# Crystals that contain titanium: band gap, effective hole mass and effective electron mass

The table below lists the band gap, effective hole mass and effective electron mass of 10 crystals that contain titanium, calculated with r2SCAN in VASP. Before these calculations were made, the crystal structures had been relaxed with a different method, PBEsol. The column for the mean atomic mass requires no calculation, as it is given by the formula of each crystal.

| crystal | structure | band gap (eV) | hole mass (mₑ) | mean atomic mass (u) | electron mass (mₑ) |
|---|---|---|---|---|---|
| SrTiAl2O6 | R32 | 2.12 | 1.35 | 28.5 | 1.52 |
| Zr2TiSiO8 | C2/m | 1.93 | 1.99 | 32.2 | 1.08 |
| PbTiO3 | I4/m | 2.57 | 1.13 | 60.6 | 1.07 |
| ZrTi2Pb3O9 | P4/mmm | 1.98 | 0.45 | 63.5 | 0.78 |
| ZrTi2Pb3O9 | Cmmm | 2.44 | 0.50 | 63.5 | 0.74 |
| Ba3Hf2TiO9 | P-3m1 | 3.10 | 1.18 | 64.1 | 0.74 |
| TiSiC2 | R3m | 1.55 | 1.37 | 25.0 | 0.71 |
| Sr2HfTiO6 | P4/m | 2.91 | 1.25 | 49.8 | 0.71 |
| Ba3HfTi2O9 | P-3m1 | 2.55 | 1.16 | 55.3 | 0.67 |
| Sr3ZrTi2O9 | P-3m1 | 2.68 | 1.19 | 39.6 | 0.63 |

The table suggests that the effective hole mass generally runs against the mean atomic mass: crystals whose mean atomic mass is higher mostly have an effective hole mass that is smaller. The tendency does not hold for Ba3Hf2TiO9 and PbTiO3. With a higher mean atomic mass (64.1 u against 60.6 u), Ba3Hf2TiO9 still has a larger effective hole mass (1.18 mₑ against 1.13 mₑ). Of the crystals in the table, Zr2TiSiO8 has the largest effective hole mass, 1.99 mₑ, and ZrTi2Pb3O9 (P4/mmm) the smallest, 0.45 mₑ. Averaging over the 3 crystals that contain lead, we obtain an effective hole mass of 0.69 mₑ, whereas the rest of the table gives 1.36 mₑ. The crystals ZrTi2Pb3O9 (Cmmm) and Ba3Hf2TiO9 have nearly the same mean atomic mass, 63.5 u and 64.1 u, yet their effective hole mass differs clearly, at 0.50 mₑ for ZrTi2Pb3O9 (Cmmm) and 1.18 mₑ for Ba3Hf2TiO9.

Calculations of this kind do not tell us whether all of these crystals can actually be made, and some of them exist only on paper.